Below are band gaps of 9 crystals of four elements. None of the values is measured. They were computed in VASP with HSEsol. These calculations start from structures relaxed with r2SCAN. Mean atomic mass is derived from the formula. It is not an output of the calculations.

```
crystal      structure  mean atomic mass (u)  band gap (eV)
AlCuNF            P3m1                 30.88          2.235
SrZr2PbO6       P4/mmm                 57.33          4.357
Ba2InSbO6        Fm-3m                 60.72          2.450
Ba2NbBiO6         Amm2                 67.25          1.216
Zr2HfTiN2           Pm                 72.80          0.000
Zn3Hg3Se2S4       P3m1                 90.34          1.115
AlIn2Sb2As       I-4m2                 95.84          0.651
Cd2SnPb2Se5        R3m                115.28          0.633
LaZnAuBi2         P3m1                163.84          0.000
```

Sorting by mean atomic mass roughly reverses the order by band gap. The crystals with a higher mean atomic mass mostly show a smaller band gap. AlIn2Sb2As goes against this trend. Its mean atomic mass is higher than that of Zr2HfTiN2, 95.84 u against 72.80 u. Yet its band gap is larger, 0.651 eV against 0.000 eV. Mean band gap: 2.674 eV for the 3 crystals that contain oxygen, 0.772 eV for all others.